# Outward shift of the neighbours and maximum shift of a host atom of point defects in crystals that contain platinum

This table contains calculated values of outward shift of the neighbours and maximum shift of a host atom for 11 point defects in crystals that contain platinum. All calculations were done in LAMMPS 22 Jul 2025 using MEAM.

| crystal | crystal structure | defect | mean outward shift of neighbours (Å) | max. shift of a host atom (Å) |
|---|---|---|---|---|
| PtMo | WC type | Mo-on-Pt antisite, −1% biaxial strain in the (0001) plane, cell of 36 atoms | 0.00 | 0.0 |
| PtMo3 | Pm-3n | Pt-on-Mo antisite, cell of 32 atoms | 0.06 | 0.2 |
| NiPt | P4/mmm | Pt-on-Ni antisite, cell of 32 atoms | 0.03 | 0.0 |
| Ni2Pt | Immm | Pt vacancy, cell of 26 atoms | −0.02 | 0.2 |
| Cu5Pt | Cmmm | Cu vacancy (site 2 of 3), cell of 35 atoms | −0.01 | 0.0 |
| NiPt3 | Cu3Au type | Pt-on-Ni antisite, cell of 32 atoms | 0.03 | 0.0 |
| Al3Pt2 | P-3m1 | Al-on-Pt antisite, cell of 30 atoms | 0.02 | 0.1 |
| Pt2Mo | Immm | Pt-on-Mo antisite, cell of 27 atoms | 0.00 | 0.0 |
| Pt | R-3m | Pt vacancy, +2.4% biaxial strain in the (111) plane, cell of 26 atoms | −0.03 | 0.1 |
| CuPt | R-3m | Pt-on-Cu antisite, cell of 32 atoms | 0.03 | 0.0 |
| Al2Pt | antifluorite | Pt vacancy, cell of 23 atoms | −0.01 | 0.0 |

The values show no clear connection between outward shift of the neighbours and maximum shift of a host atom. The outward shift of the neighbours is largest for the Pt-on-Mo antisite in PtMo3 (0.06 Å) and smallest for the Pt vacancy in Pt (−0.03 Å).